### Computed band gap and net spin moment per atom of crystals of three elements

Calculations with PBEsol+U in SIESTA gave the band gap and net spin moment per atom of 7 crystals of three elements, which are listed in the table. The crystal structures had been relaxed with PBEsol before these calculations. The mean atomic mass in the table was not a result of the calculations but followed from the formula.

```
crystal,band gap (eV),mean atomic mass (u),net moment per atom (μB)
Fe3PO7 (R3m),1.554,28.2,1.364
KVF3 (cubic perovskite),1.821,29.4,0.600
MnNiO3 (R3),1.660,32.3,0.400
ZnCr2O4 (I4_1/amd),2.471,33.3,0.000
MnZnO3 (R-3),2.262,33.7,0.000
NbVO4 (P2_1),0.569,34.6,0.333
CrSnO4 (Cmmm),0.000,39.1,0.333
```

A larger net spin moment per atom tended to go with a lower mean atomic mass in this table. NbVO4 and ZnCr2O4 did not fit this. The net spin moment per atom of NbVO4 was larger (0.333 μB against 0.000 μB), but its mean atomic mass, 34.6 u, was higher than the 33.3 u of ZnCr2O4.